# On the density of states near the Fermi level, mean nearest-neighbour distance and Fermi velocity of elemental crystals

The table below lists the density of states near the Fermi level, mean nearest-neighbour distance and Fermi velocity of 11 elemental crystals, as they were calculated with PBE in the unnamed plane-wave code.

| crystal | structure | DOS within 0.2 eV of the Fermi level (states/eV per atom) | mean nearest-neighbour distance (Å) | mean Fermi velocity (×10⁵ m/s) |
|---|---|---|---|---|
| Ca | fcc | 1.31 | 3.9081 | 3.85 |
| Bi | fcc | 0.74 | 3.5555 | 12.25 |
| Bi | hcp | 0.64 | 3.4856 | 11.12 |
| Sn | fcc | 0.55 | 3.4090 | 14.48 |
| Sb | fcc | 0.72 | 3.3890 | 13.34 |
| Sb | bcc | 0.63 | 3.2798 | 13.89 |
| Ti | fcc | 1.74 | 2.9082 | 3.35 |
| W | fcc | 1.30 | 2.8547 | 4.68 |
| Al | P6_3/mmc | 0.42 | 2.8403 | 12.59 |
| Ru | bcc | 1.99 | 2.6439 | 3.62 |
| Cr | fcc | 1.84 | 2.5612 | 3.20 |

The Fermi velocity and the density of states near the Fermi level largely ran against each other: a higher Fermi velocity usually came with a lower density of states near the Fermi level. An exception was found in Sb (bcc) and Al. Although the Fermi velocity was higher for Sb (bcc) (13.89 ×10⁵ m/s) than for Al (12.59 ×10⁵ m/s), the density of states near the Fermi level of Sb (bcc) was higher: 0.63 states/eV per atom against 0.42 states/eV per atom. The values of the Fermi velocity spanned the range between Cr, with 3.20 ×10⁵ m/s, and Sn, with 14.48 ×10⁵ m/s.